### Computed distance to the site's neighbours and change in volume per atom of point defects in crystals that contain phosphorus

Here we turn to 13 point defects in crystals that contain phosphorus. Their distance to the site's neighbours and change in volume per atom, as listed in the table, come from calculations with PBE performed in the unnamed plane-wave code.

| crystal | crystal structure | defect | mean distance to neighbours (Å) | change in volume (%) |
|---|---|---|---|---|
| AlGa7P6N2 | R3m | 14.3% Zn | 2.008 | −1.15 |
| AlGa2AsP2 | P3m1 | C-doped, cell of 24 atoms | 2.036 | −5.18 |
| Ga5InP6 | Cm | N-doped, cell of 24 atoms | 2.141 | −4.05 |
| SrHgPBr | Pmm2 | Si-doped, cell of 32 atoms | 2.376 | −1.67 |
| Al2Ga5As6P | R3m | Zn-doped, cell of 42 atoms | 2.460 | −0.15 |
| TaWMoP3 | P3m1 | S-doped, cell of 24 atoms | 2.504 | −0.10 |
| Ga4Sb2AsP | Pm | S-doped, cell of 32 atoms | 2.528 | 0.92 |
| CaMgHf2P4 | P4/mmm | Au-doped, cell of 64 atoms | 2.557 | 0.08 |
| Al7As5P2 | R3m | Mg-doped, cell of 56 atoms | 2.576 | 0.50 |
| Ru2SbP | Pmn2_1 | 12.5% Se | 2.577 | 1.47 |
| Al2In2AsP3 | Pmm2 | Cd-doped, cell of 32 atoms | 2.578 | 1.39 |
| GaInAsP | R3m | S-doped, cell of 28 atoms | 2.605 | 1.25 |
| LiMgP | P-62m | 11.1% Te | 2.888 | 4.67 |

The distance to the site's neighbours ranges from 2.008 Å for AlGa7P6N2 with 14.3% Zn to 2.888 Å for LiMgP with 11.1% Te. Broadly speaking, distance to the site's neighbours and change in volume per atom move together: the crystals whose distance to the site's neighbours is larger mostly show a larger change in volume per atom. A comparison of N-doped Ga5InP6 with AlGa7P6N2 with 14.3% Zn runs the other way. With 2.141 Å against 2.008 Å, the distance to the site's neighbours of N-doped Ga5InP6 is larger, while its change in volume per atom, −4.05 % against −1.15 %, is smaller.